Here we give the maximum zone-centre phonon frequency without LO shift, minimum direct gap and minimum optical phonon frequency of 9 crystals that contain niobium. The values come from PBE+D3(BJ) calculations in the unnamed plane-wave code. The mean atomic mass is not a calculated result. It follows from the formula.

| crystal | structure | max. phonon at Γ, no LO shift (cm⁻¹) | minimum direct gap (eV) | min. optical phonon at Γ (cm⁻¹) | mean atomic mass (u) |
|---|---|---|---|---|---|
| Ba2NbAlO6 | Fm-3m | 751 | 3.1 | 134.19 | 49.1 |
| Nb2O5 | P2_1/m | 971 | 2.9 | 88.80 | 38.0 |
| NbSbC2 | R3m | 695 | 1.2 | 73.51 | 59.7 |
| NbSe2Br2 | C2/m | 337 | 0.7 | 58.42 | 82.1 |
| NbI2O | C2 | 416 | 0.8 | 54.14 | 90.7 |
| ScNbCl8 | P2 | 411 | 1.6 | 42.81 | 42.1 |
| NaLiNb2Br12 | Pc | 287 | 1.5 | 18.88 | 73.4 |
| KNbO3 | P4mm | 605 | 2.5 | -122.46 | 36.0 |
| NbF5 | I4/m | 679 | 4.5 | -124.33 | 31.3 |

As a rule, the minimum direct gap is smaller where the mean atomic mass is higher. The rule does not always hold. Among the departures from this tendency is Ba2NbAlO6. Its mean atomic mass of 49.1 u exceeds the 36.0 u of KNbO3, whereas its minimum direct gap (3.1 eV) is larger than the 2.5 eV found for KNbO3. Of all crystals here, NbF5 has the largest minimum direct gap. Its value is 4.5 eV. The smallest minimum direct gap belongs to NbSe2Br2, with 0.7 eV.

Look for negative numbers in the frequency column. Each one is an imaginary frequency. A structure with such a frequency is not stable in this form.